I computed the bulk modulus and shear modulus of 11 crystals of three elements at the PET-OMat-S level with UPET, and the table below summarizes the values.

| crystal | structure | bulk modulus (GPa) | shear modulus (GPa) |
|---|---|---|---|
| Fe3CoB4 | Pc | 253 | 132.7 |
| HfNb3O8 | Pmmm | 216 | 94.3 |
| NbCrC2 | P4/mmm | 210 | 129.1 |
| VNi2Si | Pmm2 | 195 | 52.2 |
| Fe4CoPd | Pm | 170 | 43.0 |
| Ti2NiCu | P4/nmm | 137 | 63.4 |
| CoNiSn2 | Pnnm | 112 | 44.1 |
| Cr4AlS8 | F-43m | 76 | 52.4 |
| Si5GeSn2 | Amm2 | 66 | 41.6 |
| Si2Ge3Sn | Cc | 61 | 42.0 |
| Si3GeSn4 | Cm | 50 | 32.4 |

Of the crystals in the table, Fe3CoB4 has the highest shear modulus (132.7 GPa) and Si3GeSn4 the lowest (32.4 GPa). Crystals with a higher bulk modulus tend to have a higher shear modulus as well, although the trend is not without exceptions. The tendency does not hold for Fe4CoPd and Cr4AlS8. The bulk modulus of Fe4CoPd is higher (170 GPa, against 76 GPa for Cr4AlS8). Its shear modulus is lower (43.0 GPa, against 52.4 GPa). The mean shear modulus is 40.0 GPa among the 4 crystals that contain tin and 81.0 GPa among the others.